# Crystals that contain tin: bulk modulus and elastic constant C11

The table lists the bulk modulus and elastic constant C11 of 14 crystals that contain tin. All values were calculated with PET-OMAD-S+D3(BJ) in UPET 0.3.1.

```
crystal,structure,bulk modulus (GPa),C11 (GPa)
Cs2Sn2Br3Cl3,P4mm,24.5,60.5
Rb2GeSnBr6,P4/mmm,24.7,61.3
CsRbSn2Cl6,P4/mmm,26.2,64.1
Sn3N4,I-43d,77.8,82.6
Ge3Sn3N8,P-6,98.4,160.6
MgSnN2,R3m,126.7,229.2
Mg4SiSn3N8,P3m1,134.3,226.7
Mg2SiSnN4,I-4,154.2,224.6
BaSnO3,cubic perovskite,158.2,299.6
Si4SnC5,R3m,199.3,410.6
Si5SnC6,P3m1,202.4,417.8
Si7SnC8,R3m,205.4,438.5
GeSn3O8,R-3,220.0,388.6
SnC7,P-43m,285.0,472.1
```

There is a tendency for elastic constant C11 and bulk modulus to move in the same direction. Crystals with a higher elastic constant C11 mostly show a higher bulk modulus. MgSnN2 and Mg2SiSnN4 run against this trend. MgSnN2 has the higher elastic constant C11 (229.2 GPa against 224.6 GPa). Yet its bulk modulus is lower, at 126.7 GPa against 154.2 GPa.